**Table of mean nearest-neighbour distance and surface energy for films that contain lithium**

The following table holds the mean nearest-neighbour distance and surface energy of 8 films that contain lithium. The values come from calculations in UPET 0.3.1 with PET-OMat-S.

| crystal | crystal structure | film | mean nearest-neighbour distance (Å) | surface energy (J/m²) |
|---|---|---|---|---|
| Li2Se(111) | antifluorite | 17.2 Å | 2.5787 | 0.28 |
| LiNiSeS(11-20) | P3m1 | 3.5 Å | 2.2917 | 0.31 |
| BaLi2Ga2(100) | I4/mmm | 4.9 Å | 2.8366 | 0.38 |
| Li2Sn5(100) | P4/mbm | 15.2 Å | 3.0088 | 0.41 |
| LiPb(110) | CsCl type | 17.6 Å | 3.0715 | 0.42 |
| LiTiS2(10-10) | P-3m1 | 14.7 Å | 2.4423 | 0.55 |
| Li2CrO3(010) | Cc | 4.2 Å | 1.7963 | 1.01 |
| LiTiFePt(110) | F-43m | 8.3 Å | 2.5081 | 1.57 |

Ordering the crystals by mean nearest-neighbour distance gives no recognisable order in the surface energy. The surface energy is highest for LiTiFePt(110), at 1.57 J/m², and lowest for Li2Se(111), at 0.28 J/m².